Gap between filled and empty levels and maximum atomic spin moment for a set of point defects in crystals that contain magnesium

Listed here are gap between filled and empty levels and maximum atomic spin moment for 8 point defects in crystals that contain magnesium. They were obtained from calculations with Quantum ESPRESSO 7.5 at the PBEsol level.

| crystal | crystal structure | defect | gap between filled and empty levels (eV) | max. spin moment of an atom (μB) |
|---|---|---|---|---|
| Mg3Al2O6 | R3m | 16.7% N | 0.000 | 0.716 |
| MgZnO2 | P3m1 | Ag-doped, cell of 32 atoms | 0.000 | 0.271 |
| MgGaInO4 | R3m | 6.25% N | 0.000 | 0.496 |
| MgZnSiO4 | Imma | Cu-doped, cell of 28 atoms | 0.000 | 0.612 |
| Mg2TiSiO6 | R3 | Nb-doped, cell of 40 atoms | 0.025 | 0.216 |
| Mg3MoN4 | Pmn2_1 | Ag-doped, cell of 32 atoms | 0.076 | 0.217 |
| Mg5ZnO6 | C2/m | 6.67% Au | 0.351 | 0.425 |
| MgCdF4 | Cmmm | 25% O, +1.5% biaxial strain in the (010) plane | 0.523 | 0.812 |

No clear dependence of the maximum atomic spin moment on the gap between filled and empty levels can be read from the table.